### Crystals of space group Pm-3m: maximum atomic spin moments

We calculated the maximum atomic spin moments of 8 crystals of space group Pm-3m with PBE, using FLEUR MaX-R8.1, and collected the results in the table below. The mean atomic mass is set by the formula alone, not by the calculations.

| crystal | max. spin moment of an atom (μB) | mean atomic mass (u) |
|---|---|---|
| VAl3N | 0.83 | 29.2 |
| MgCo3C | 0.40 | 42.6 |
| Mn3PdN | 2.92 | 57.0 |
| Fe14CoPd | 2.64 | 59.2 |
| Pr3AlC | 1.95 | 92.3 |
| Eu3FeO | 6.67 | 105.5 |
| Pr3InC | 1.99 | 109.9 |
| Eu3InO | 6.75 | 117.3 |

On the whole, the mean atomic mass and the maximum atomic spin moment rise together, though not in every case. Pr3AlC and Mn3PdN go against this. Pr3AlC has the higher mean atomic mass (92.3 u against 57.0 u), yet its maximum atomic spin moment is smaller (1.95 μB against 2.92 μB). Crystals that contain carbon (3 of them) average 1.45 μB in maximum atomic spin moment, against 3.96 μB for the remainder. Of all entries, Eu3InO has the largest maximum atomic spin moment (6.75 μB) and MgCo3C the smallest maximum atomic spin moment (0.40 μB).